For 16 films that contain bismuth I ran PBE calculations in VASP 6.6.1. The table shows the resulting electron affinity, minimum direct gap, surface energy and ionisation energy.

| crystal | crystal structure | film | electron affinity (eV) | minimum direct gap (eV) | surface energy (J/m²) | ionisation energy (eV) |
|---|---|---|---|---|---|---|
| Na6BiSb(11-20) | P-6m2 | 10.9 Å | 3.130 | 0.3 | 0.3 | 3.407 |
| Y2Ni2BiSb(11-20) | R3m | 4.5 Å | 3.149 | 0.3 | 1.1 | 3.478 |
| Na3Li3Bi2(11-20) | P-6m2 | 5.2 Å | 2.646 | 0.4 | 0.3 | 3.057 |
| BiSbSe3(100) | Pnma | 11.6 Å | 4.366 | 1.1 | 0.0 | 5.338 |
| Bi2TeO2(101) | I4/mmm | 7.7 Å | 3.236 | 1.2 | 0.4 | 4.162 |
| Ga5BiSb4(11-20) | R3m | 4.4 Å | 3.874 | 1.2 | 0.3 | 4.726 |
| Al2InBi2As(010) | Cm | 4.5 Å | 3.590 | 1.2 | 0.3 | 4.762 |
| Bi4PClO4(010) | C2/m | 3.9 Å | 3.414 | 1.3 | 0.4 | 4.630 |
| AlGaBiAs(11-20) | R3m | 4.3 Å | 3.608 | 1.5 | 0.3 | 4.919 |
| Bi2SO2(101) | I4/mmm | 11.1 Å | 3.070 | 1.8 | 0.3 | 4.785 |
| NaBiS2(100) | Fdd2 | 8.1 Å | 3.082 | 1.9 | 0.3 | 4.864 |
| LiBiI4(110) | Imma | 12.5 Å | 4.293 | 2.0 | 0.1 | 6.230 |
| CdBiS2Br(110) | C2/m | 7.8 Å | 4.187 | 2.0 | 0.2 | 6.189 |
| RbBiO2(001) | C2/c | 12.6 Å | 2.233 | 2.1 | 0.3 | 4.324 |
| AlBiO3(11-20) | R3c | 5.4 Å | 2.637 | 2.5 | 0.7 | 5.094 |
| NaBiF4(11-20) | R-3m | 6.2 Å | 2.681 | 3.8 | 0.3 | 6.467 |

- Crystals with a higher ionisation energy mostly have a larger minimum direct gap as well, though not in every case.
- One case that doesn't fit is BiSbSe3(100) compared with RbBiO2(001). The ionisation energy of BiSbSe3(100) is 5.338 eV and that of RbBiO2(001) is 4.324 eV, but the minimum direct gap of BiSbSe3(100) (1.1 eV) is smaller than the 2.1 eV of RbBiO2(001).
- I get a mean minimum direct gap of 0.7 eV for the 4 crystals that contain antimony and 1.8 eV for all others.